## Films with (001) faces, surface energy and mean nearest-neighbour distance

Calculated surface energy and mean nearest-neighbour distance for 8 films with (001) faces (PET-OMAD-S, UPET).

```
crystal        crystal structure    film  surface energy (J/m²)  mean nearest-neighbour distance (Å)
SrS(001)               rock salt  17.7 Å                  0.423                               2.9606
CaRu4Sn6(001)              I-42m  14.7 Å                  1.482                               2.6726
TiSiGe(001)                 C2/c   6.5 Å                  1.832                               2.5346
NbV2Si6(001)                C222  19.2 Å                  2.189                               2.4793
CuS2(001)                   Pa-3  11.4 Å                  0.274                               2.1514
NbC(001)               rock salt   9.0 Å                  1.443                               2.1434
Ti3CN2(001)                 Immm   9.0 Å                  2.830                               2.0456
ZnWO4(001)                  P2/c   4.9 Å                  0.695                               1.8045
```

- SrS(001) has the largest mean nearest-neighbour distance, at 2.9606 Å. ZnWO4(001) has the smallest, at 1.8045 Å.
- In this table the mean nearest-neighbour distance and the surface energy show no clear relation.
- The mean nearest-neighbour distance hardly differs between CuS2(001) (2.1514 Å) and NbC(001) (2.1434 Å), yet the surface energy does: 0.274 J/m² against 1.443 J/m².